### Calculated density, lattice parameter a and maximum zone-centre phonon frequency without LO shift for crystals of space group P-6m2 that contain sulfur

VASP was used with rVV10 to calculate density, lattice parameter a and maximum zone-centre phonon frequency without LO shift. The calculations cover 6 crystals of space group P-6m2 that contain sulfur. The table below gives the results.

```
crystal  density (g/cm³)   a (Å)  max. phonon at Γ, no LO shift (cm⁻¹)
WMo3S8               5.4  3.2160                                446.26
WMoS4                6.1  3.2163                                444.99
NbWS4                5.8  3.2925                                398.00
PtMoS4               6.0  3.3226                                416.03
WTeS                 8.5  3.3946                                382.16
CdZnS2               3.9  4.0674                                306.71
```

Sorting by maximum zone-centre phonon frequency without LO shift gives a rough picture of the lattice parameter a. Crystals with a higher maximum zone-centre phonon frequency without LO shift mostly have a smaller lattice parameter a. PtMoS4 and NbWS4 are an example of an exception. Although the maximum zone-centre phonon frequency without LO shift of PtMoS4 is higher, at 416.03 cm⁻¹ against 398.00 cm⁻¹, its lattice parameter a is larger, at 3.3226 Å against 3.2925 Å. Averaged over the 3 crystals that contain molybdenum, the lattice parameter a is 3.2516 Å. Averaged over the others, it is 3.5848 Å.